For 9 crystals that contain silver, the table gives the density and formation energy as obtained from r2SCAN+D3(BJ) calculations carried out with the unnamed code.

\begin{tabular}{lrr}
\hline
crystal & density (g/cm³) & formation energy (eV/atom) \\
\hline
Ta2Al5Ag (P4/mmm) & 7.8 & -0.11 \\
Ag2HgGeSe4 (I-42m) & 6.4 & -0.22 \\
LaAg2 (P6/mmm) & 8.2 & -0.27 \\
Ag4Br3Cl (P-43m) & 5.1 & -0.52 \\
InAgO2 (P4/mmm) & 7.4 & -0.69 \\
Ca3Ag3SbP2 (P-62m) & 5.5 & -0.85 \\
GaAgO2 (P4/mmm) & 6.9 & -0.85 \\
Al2CuAgS4 (I-42m) & 3.8 & -0.95 \\
ScAlCuAgS4 (I-4) & 3.7 & -1.17 \\
\hline
\end{tabular}

There is a general tendency in the table for the formation energy to be higher when the density is higher. An exception is found in GaAgO2 and Ag4Br3Cl, where the crystal with the higher density, GaAgO2 (6.9 g/cm³ against 5.1 g/cm³), has the lower formation energy, -0.85 eV/atom against -0.52 eV/atom. One more exception involves InAgO2 and Ag2HgGeSe4. If we compare the two, the density of InAgO2 is higher, 7.4 g/cm³ against 6.4 g/cm³. Its formation energy, however, is lower: -0.69 eV/atom for InAgO2 and -0.22 eV/atom for Ag2HgGeSe4. Of the crystals listed, LaAg2 has the highest density, 8.2 g/cm³, and ScAlCuAgS4 the lowest, 3.7 g/cm³. The mean density is 5.1 g/cm³ for the 3 crystals that contain aluminium and 6.6 g/cm³ for all other crystals in the table.